The following values of surface energy and mean nearest-neighbour distance were obtained from MACE-MPA-0 calculations in MACE for 12 films with (010) faces.

```
crystal         crystal structure    film  surface energy (J/m²)  mean nearest-neighbour distance (Å)
Zr2VN3(010)                  Immm   6.7 Å                   1.42                                2.173
Zn2BeSeS2(010)               Imm2  11.1 Å                   0.45                                2.209
BiSeI(010)                   Pnma   8.4 Å                   0.19                                2.825
TaWSi4(010)                  Cmmm   8.0 Å                   2.05                                2.583
AuPdSn8(010)                 C222  17.7 Å                   0.35                                2.824
GaAlAs2(010)                   Cm   9.9 Å                   0.56                                2.456
MgHgS2(010)                    Cm   4.1 Å                   0.26                                2.417
Zr2HfN3(010)                 Pmmn   4.6 Å                   1.35                                2.188
WSiGe(010)                     Cm   6.9 Å                   1.54                                2.588
CoNi3Si2(010)              P2_1/m   5.5 Å                   2.16                                2.310
Al4GaAs5(010)                  Cm   4.0 Å                   0.61                                2.436
WMo(010)                     Cmmm  11.2 Å                   3.04                                2.714
```

Knowing the surface energy of a crystal in this table gives no clear indication of its mean nearest-neighbour distance. The 3 crystals that contain tungsten have a mean surface energy of 2.21 J/m², while the others have a mean of 0.82 J/m².